For 14 point defects in crystals that contain arsenic, gap between filled and empty levels and maximum atomic spin moment were computed with VASP at the HSE06 level and are collected below. Prior to these calculations, the geometries were relaxed using PBE.

| crystal | crystal structure | defect | gap between filled and empty levels (eV) | max. spin moment of an atom (μB) |
|---|---|---|---|---|
| RuSbAs | Pmn2_1 | 25% Mn, −1% biaxial strain in the (010) plane | 0.000 | 3.463 |
| VBi2AsO8 | I-4 | H interstitial, cell of 25 atoms | 2.604 | 0.973 |
| Al2AsP | P3m1 | Al vacancy (next to 3 As and 1 P), cell of 35 atoms | 0.202 | 0.294 |
| BAs | zinc blende | B vacancy, cell of 53 atoms | 0.499 | 0.274 |
| In4Sb3As | P-43m | As interstitial, cell of 33 atoms | 0.046 | 0.215 |
| As | – | Te-doped, sheet, cell of 32 atoms | 0.428 | 0.208 |
| GaInSbAs | R3m | 14.3% Sn | 0.000 | 0.189 |
| In2AsP | R3m | In vacancy (next to 1 As and 3 P), cell of 27 atoms | 0.110 | 0.187 |
| In3AsP2 | I-4m2 | P interstitial, cell of 31 atoms | 0.827 | 0.173 |
| Al2SbAs | Cm | Sb vacancy (site 1 of 2), cell of 31 atoms | 0.794 | 0.130 |
| Ca3SbAs | Pmm2 | 8.33% La, −1% biaxial strain in the (001) plane | 0.000 | 0.057 |
| Al3Sb2As | Imm2 | Al-on-Sb antisite, −1% biaxial strain in the (001) plane, cell of 30 atoms | 0.145 | 0.025 |
| AlInSbAs | Pmm2 | Sb-on-Al antisite, cell of 32 atoms | 0.410 | 0.000 |
| Al5GaAsP5 | Pmm2 | P-on-Al antisite (next to 1 As and 3 P), cell of 24 atoms | 0.139 | 0.000 |

The tabulated values show no consistent link between maximum atomic spin moment and gap between filled and empty levels.